Crystals that contain hafnium: net spin moments per atom

Here we turn to 14 crystals that contain hafnium. Their net spin moments per atom, as calculated with PBEsol in FLEUR MaX-R8.1, are listed in the table that follows. Unlike the other columns, the mean atomic mass is not calculated but simply read off from the formula.

```
crystal      structure  mean atomic mass (u)  net moment per atom (μB)
HfCr3N4          Pm-3m                    49                      1.00
HfVSe4            Cmmm                    91                      0.18
HfCrCuSe4         P2/m                    87                      0.43
HfCu         CsCl type                   121                      0.07
HfCo3       Cu3Au type                    89                      0.67
HfMn6Sn6        P6/mmm                    94                      0.98
HfV          CsCl type                   115                      0.83
HfV3N4            Cmmm                    48                      0.09
HfCo2Sn        Heusler                   104                      0.47
HfCrN2          P4/mmm                    65                      0.69
Hf2CoPd        Heusler                   131                      0.12
HfCoNiSi2        I-4m2                    70                      0.09
Hf2VN3          P2_1/m                    75                      0.16
HfFe2      cubic Laves                    97                      1.00
```

Setting the mean atomic mass beside the net spin moment per atom, we see no recognizable trend in the values of this table.